Calculated distance to the site's neighbours, change in volume per atom and substitution energy for iodine-doped crystals that contain sulfur

The table lists the distance to the site's neighbours, change in volume per atom and substitution energy of 12 iodine-doped crystals that contain sulfur, all calculated with MACE-MPA-0+D3(BJ) in MACE 0.3.16.

| crystal | crystal structure | defect | mean distance to neighbours (Å) | change in volume (%) | substitution energy (eV) |
|---|---|---|---|---|---|
| MoS2 | R3m | I-doped, cell of 48 atoms | 2.7180 | 2.98 | 1.51 |
| MoSeS | Cm | I-doped, cell of 24 atoms | 2.7448 | 4.56 | 1.21 |
| WSeS | P-3m1 | I-doped, cell of 24 atoms | 2.7084 | 2.80 | 1.03 |
| W3MoSe5S3 | P3m1 | I-doped, cell of 36 atoms | 2.7330 | 1.44 | 0.99 |
| GeS2 | P4_2/nmc | I-doped, cell of 24 atoms | 2.7145 | 6.42 | 0.58 |
| HfS2 | CdI2 type | I-doped, −3% biaxial strain in the (0001) plane, cell of 27 atoms | 2.9068 | 3.30 | 0.53 |
| Al4TeSe2S | P3m1 | I-doped, cell of 32 atoms | 2.7913 | 1.31 | 0.52 |
| Zr2Hf3SeS9 | Cm | I-doped, cell of 30 atoms | 2.9501 | 3.58 | 0.41 |
| Ga4SeS3 | P3m1 | I-doped, cell of 32 atoms | 2.7208 | 0.42 | 0.37 |
| ZnHg3Se2S2 | Pmm2 | I-doped, cell of 32 atoms | 3.0156 | 2.00 | -0.24 |
| Sn4Se3S5 | Cm | I-doped, cell of 24 atoms | 3.0385 | 3.18 | -0.30 |
| Cd5TeSeS3 | R3m | I-doped, cell of 40 atoms | 2.9970 | 0.08 | -0.45 |

The distance to the site's neighbours spans from I-doped WSeS, at 2.7084 Å, to I-doped Sn4Se3S5, at 3.0385 Å. Crystals with a higher substitution energy tend to have a smaller distance to the site's neighbours, though not in every case.

Take I-doped MoSeS and I-doped GeS2: the substitution energy is higher for I-doped MoSeS (1.21 eV against 0.58 eV), but the distance to the site's neighbours is larger (2.7448 Å against 2.7145 Å). For the 3 crystals that contain molybdenum, the mean distance to the site's neighbours comes to 2.7319 Å. The others average 2.8714 Å. These are neutral defects. The energies assume that atoms are exchanged with the pure elements.